Calculated bulk modulus, volume per atom and longitudinal speed of sound for crystals that contain arsenic

Below are the bulk modulus, volume per atom and longitudinal speed of sound of 16 crystals that contain arsenic, all calculated with PBEsol in VASP.

```
crystal	bulk modulus (GPa)	volume per atom (Å³)	longitudinal speed of sound (km/s)
FeAsS (P2_1/c)	164.95	13.9	7.22
Al3AsP2 (Cc)	81.92	21.2	7.02
B3SbAs2 (I-4m2)	126.52	15.0	6.96
Al3B2As3P2 (R3m)	91.80	18.1	6.75
AlGa2AsP2 (I-4m2)	80.17	21.1	5.99
Al2GaAs2N (I-4m2)	94.45	17.6	5.94
AlAs (wurtzite)	72.29	22.9	5.77
Al2BSbAs2 (I-4m2)	76.06	21.5	5.46
MgSiAs2 (Pna2_1)	62.22	23.5	5.23
Al2InSb2As (Cm)	54.49	28.6	4.42
Al3Sb2As (Cmcm)	70.94	21.4	4.42
AlIn4As5 (I-4m2)	58.21	27.1	4.26
AlTlAsP (P3m1)	62.54	24.9	4.24
PtAs2 (C2/c)	103.56	19.6	4.22
AlIn5As6 (Pmm2)	57.41	27.3	4.21
Al4Bi2SbAs (P-4m2)	51.83	28.8	4.12
```

Crystals with a higher bulk modulus mostly have a smaller volume per atom, though not in every case. Compare Al3AsP2 with AlGa2AsP2. The bulk modulus of Al3AsP2 is higher (81.92 GPa against 80.17 GPa), and still its volume per atom of 21.2 Å³ is larger than that of AlGa2AsP2, which is 21.1 Å³. A mean bulk modulus of 71.01 GPa holds for the 12 crystals that contain aluminium, compared with 114.31 GPa for the others.